Calculations with BLYP in SIESTA yielded the Young's modulus, mean nearest-neighbour distance and Poisson's ratio of 6 crystals that contain oxygen, which are listed below.

| crystal | structure | Young's modulus (GPa) | mean nearest-neighbour distance (Å) | Poisson's ratio |
|---|---|---|---|---|
| ScGa2BiO6 | R3 | 119.0 | 2.04 | 0.31 |
| WO3 | ReO3 type | 304.4 | 1.93 | 0.27 |
| WO3 | P6/mmm | 268.9 | 1.93 | 0.24 |
| NaTaO3 | cubic perovskite | 276.2 | 2.17 | 0.26 |
| KTaO3 | cubic perovskite | 292.9 | 2.20 | 0.22 |
| TaAgO3 | cubic perovskite | 234.1 | 2.18 | 0.30 |

In the present data, the mean nearest-neighbour distance gives no reliable indication of the Poisson's ratio.